# Computed values of elastic constant C12 and formation energy for crystals of space group F-43m

The table lists the elastic constant C12 and formation energy of 7 crystals of space group F-43m, calculated with LDA in GPAW 26.7.0.

```
crystal   C12 (GPa)  formation energy (eV/atom)
TaRuWMo       214.9                       −0.08
TaNbW2        190.2                       −0.08
TaW2Mo        189.6                       −0.12
TaMnAlIr      175.9                       −0.58
LiAgPtSn      125.8                       −0.45
LiMgAgSn       63.0                       −0.32
Li2AgPb        49.4                       −0.33
```

Of the crystals in the table, TaRuWMo has the highest elastic constant C12, 214.9 GPa, and Li2AgPb the lowest elastic constant C12, 49.4 GPa. A higher elastic constant C12 is, for the most part, accompanied by a higher formation energy. TaMnAlIr and LiMgAgSn depart from this pattern. The elastic constant C12 is higher for TaMnAlIr (175.9 GPa) than for LiMgAgSn (63.0 GPa), yet the formation energy of TaMnAlIr, at −0.58 eV/atom, is lower than the −0.32 eV/atom found for LiMgAgSn. Among the crystals, 4 contain tantalum. Their elastic constants C12 average 192.7 GPa, those of the others 79.4 GPa.